# Crystals of two elements: mean nearest-neighbour distance and density

Below are mean nearest-neighbour distance and density of 11 crystals of two elements. We calculated them with SevenNet at the SevenNet-l3i5 level. The mean atomic mass is not a calculated result. It follows from the formula.

| crystal | structure | mean nearest-neighbour distance (Å) | density (g/cm³) | mean atomic mass (u) |
|---|---|---|---|---|
| Pt3Sn | Cu3Au type | 2.87 | 17.4 | 175.99 |
| Cu3Pt | Fm-3m | 2.55 | 12.6 | 96.43 |
| NiRu | P4/mmm | 2.59 | 10.7 | 79.88 |
| Ca3Au | Pnma | 3.03 | 4.0 | 79.30 |
| GdCu5 | P6/mmm | 2.58 | 8.7 | 79.16 |
| TiSe | NiAs type | 2.61 | 6.1 | 63.42 |
| SiGe2 | Pmn2_1 | 2.43 | 4.3 | 57.78 |
| ZnS | P3m1 | 2.36 | 4.0 | 48.72 |
| Y2O3 | Pccn | 2.23 | 5.0 | 45.16 |
| NbO2 | C2/m | 1.96 | 4.9 | 41.63 |
| SiC3 | R3m | 1.65 | 3.3 | 16.03 |

On the whole, the mean atomic mass is higher in crystals whose mean nearest-neighbour distance is larger. TiSe and Cu3Pt go against this tendency. TiSe has the larger mean nearest-neighbour distance (2.61 Å against 2.55 Å), but its mean atomic mass is lower (63.42 u against 96.43 u). The largest mean nearest-neighbour distance in the table belongs to Ca3Au, at 3.03 Å. The smallest belongs to SiC3, at 1.65 Å.